We look at the net spin moments per atom of 13 crystals that contain iron. The numbers are calculated, not measured. The method is vdW-DF-cx, and the program is VASP. These calculations use structures that were relaxed with PBEsol. The column for mean atomic mass comes from the chemical formula alone.

| crystal | net moment per atom (μB) | mean atomic mass (u) |
|---|---|---|
| AlFe3 (Fm-3m) | 1.5 | 48.6 |
| Fe3Co3Ni2 (Pmmm) | 1.7 | 57.7 |
| MnFeCo (P3m1) | 0.1 | 56.6 |
| MnFeNi5Pt (P4/mmm) | 1.2 | 74.9 |
| MnFe2CoGe2 (P3m1) | 0.7 | 61.8 |
| FeCo2Ni (P4/mmm) | 1.6 | 58.1 |
| BaSrFeBiO6 (F-43m) | 0.3 | 58.6 |
| HfMn3Fe3SiGe5 (P2) | 0.7 | 69.4 |
| Fe3Co3Pt2 (Pmmm) | 1.7 | 91.8 |
| FeMoSi2 (P2_1) | 0.0 | 52.0 |
| Mn2FeNi9 (Cmmm) | 1.2 | 57.8 |
| FeCo (CsCl type) | 2.2 | 57.4 |
| YFe3 (R-3m) | 1.2 | 64.1 |

There is no clear tendency linking the mean atomic mass to the net spin moment per atom here. For BaSrFeBiO6 and Mn2FeNi9, the mean atomic mass nearly matches, at 58.6 u and 57.8 u. The net spin moment per atom clearly does not, at 0.3 μB and 1.2 μB.